Here 16 crystals of three elements are set out with their effective hole mass and density. None of these figures is measured: each was computed with rev-vdW-DF2 in VASP.

\begin{tabular}{lrr}
\hline
crystal & hole mass (mₑ) & density (g/cm³) \\
\hline
Si3GeS8 (I-42m) & 0.95 & 2.71 \\
Ca3SO6 (P2\_1/m) & 1.26 & 3.06 \\
MgGe3O4 (P4mm) & 1.28 & 4.21 \\
MnSbS3 (C2/m) & 0.60 & 4.33 \\
CoIrCl6 (C2) & 1.94 & 4.59 \\
Mg3ZnI8 (P-3m1) & 0.61 & 4.75 \\
In2ICl (Amm2) & 0.32 & 4.83 \\
Sn3Se2S4 (Cm) & 0.65 & 4.91 \\
In3Se2S (Cm) & 0.14 & 5.14 \\
Sn2OF2 (C2/m) & 0.70 & 5.18 \\
ZnSnTe2 (Pmn2\_1) & 0.40 & 5.55 \\
PbSnS2 (P2\_1/m) & 0.33 & 6.33 \\
Mo4Te7Se (Cm) & 2.01 & 7.57 \\
WMo2O6 (P3m1) & 0.51 & 7.61 \\
CrWSe4 (P-6m2) & 1.40 & 7.74 \\
SnPb2O4 (P1) & 1.53 & 7.80 \\
\hline
\end{tabular}

At one end of the range of effective hole masses stands Mo4Te7Se, with 2.01 mₑ. At the other end is In3Se2S, with 0.14 mₑ. Setting the effective hole mass against the density, we find no consistent pattern in these crystals.